Calculated volume per atom and density for crystals of four elements

Here are 10 crystals of four elements. The columns show volume per atom and density. These are calculated values. The method is r2SCAN, and the program is the unnamed code. The atomic mass values are not results of the calculations. They follow from the composition in the formula.

```
crystal     structure  volume per atom (Å³)  density (g/cm³)  mean atomic mass (u)
Ta2WCN2         P-6m2                  10.8             15.0                 97.63
NbSn2BiO6        Amm2                  16.6              6.4                 63.53
BeCdSn2P4         I-4                  22.5              4.4                 60.34
KSn2BiO6        Fm-3m                  13.2              7.3                 58.15
V4In2BO         P-3m1                  13.9              6.9                 57.53
Y7ScIn4N12     I4/mmm                  13.8              6.5                 53.94
HfTi2WO8         Cmmm                  11.2              7.2                 48.84
SrAlGeH          P3m1                  19.4              4.0                 47.06
Ti3Mo3C2N4      P-3m1                  10.2              7.0                 42.63
RbK2Nb3O9        P3m1                  13.2              4.9                 39.09
```

Ta2WCN2 has the highest density in the table, at 15.0 g/cm³. SrAlGeH has the lowest, at 4.0 g/cm³. There is an inverse trend here. Where the density is higher, the volume per atom is mostly smaller. V4In2BO and RbK2Nb3O9 break this trend. V4In2BO has the higher density of the two, 6.9 g/cm³ against 4.9 g/cm³. Yet its volume per atom is larger: 13.9 Å³ against 13.2 Å³. The atoms of V4In2BO take up more room than those of RbK2Nb3O9. Still, V4In2BO is denser. Its mean atomic mass is 57.53 u. For RbK2Nb3O9 it is 39.09 u. Density is mean atomic mass divided by volume per atom. So this difference in mass explains the result. KSn2BiO6 and Ti3Mo3C2N4 likewise go against the tendency. The density of KSn2BiO6 is 7.3 g/cm³, and that of Ti3Mo3C2N4 is 7.0 g/cm³. The higher density belongs to KSn2BiO6. Even so, KSn2BiO6 has the larger volume per atom. Its value is 13.2 Å³, compared with 10.2 Å³ for Ti3Mo3C2N4. Heavier atoms explain why KSn2BiO6 is denser than Ti3Mo3C2N4. The mean atomic mass of KSn2BiO6 is 58.15 u. That of Ti3Mo3C2N4 is 42.63 u. This holds even though KSn2BiO6 has the larger volume per atom. Density is mean atomic mass over volume per atom. Averages help here. The 3 crystals that contain nitrogen reach a mean density of 9.5 g/cm³. The rest give a mean of 5.9 g/cm³.